# Computed band gap and mean nearest-neighbour distance for a set of crystals that contain strontium

Calculations with rev-vdW-DF2 in CP2K provide the band gap and mean nearest-neighbour distance of 8 crystals that contain strontium, which are set out in the table below.

| crystal | structure | band gap (eV) | mean nearest-neighbour distance (Å) |
|---|---|---|---|
| Sr2TaInO6 | Fm-3m | 4.0 | 2.173 |
| BaSr2Nb3O9 | P4/mmm | 0.0 | 2.201 |
| SrPd2As2 | I4/mmm | 0.0 | 2.736 |
| SrPd5 | P6/mmm | 0.0 | 2.778 |
| SrMgSe2 | P4/mmm | 0.6 | 2.999 |
| NaSrP | P-62m | 1.2 | 3.006 |
| NaSrAs | P-62m | 0.8 | 3.082 |
| NaSrSb | P-62m | 1.0 | 3.259 |

For the crystals considered here, knowing the mean nearest-neighbour distance says little about the band gap, as no consistent relation between them can be seen. Within this set, NaSrSb has the largest mean nearest-neighbour distance, at 3.259 Å, whereas Sr2TaInO6 has the smallest mean nearest-neighbour distance, at 2.173 Å.